Listed here are 14 crystals of three elements with their formation energies. The values were calculated with PBEsol, using GPAW. Unlike the other columns, the mean atomic mass comes from the formula rather than from the calculations.

| crystal | mean atomic mass (u) | formation energy (eV/atom) |
|---|---|---|
| RbIn2Au4 (I4/mcm) | 157.6 | -0.26 |
| CoAgW4 (R-3m) | 150.4 | 0.80 |
| MgHg3Te4 (P-43m) | 142.1 | -0.32 |
| InCuPd2 (P3m1) | 97.8 | 0.05 |
| HfNi4Sn (F-43m) | 88.7 | -0.43 |
| MgSnAs2 (R3m) | 73.2 | -0.21 |
| Cu2AuCl3 (P-3m1) | 71.7 | -0.15 |
| TiTaC2 (P6_3mc) | 63.2 | -0.23 |
| HfVS4 (R-3m) | 59.6 | -0.93 |
| MgCd5O6 (C2) | 56.9 | -1.27 |
| TiNiS2 (Imm2) | 42.7 | -1.07 |
| InCuF4 (R-3m) | 42.4 | -1.84 |
| LiCuCl2 (P4/mmm) | 35.3 | -0.79 |
| TiGeO4 (I-4) | 30.7 | -2.29 |

Of the crystals listed, CoAgW4 has the highest formation energy, at 0.80 eV/atom, and TiGeO4 the lowest, at -2.29 eV/atom. On the whole, the mean atomic mass is higher where the formation energy is higher. One exception is Cu2AuCl3: its formation energy of -0.15 eV/atom is higher than the -0.32 eV/atom of MgHg3Te4, but its mean atomic mass, 71.7 u, is lower than that of MgHg3Te4, 142.1 u. Among the entries, 3 crystals contain titanium. Their mean formation energy is -1.20 eV/atom, while that of the others is -0.49 eV/atom.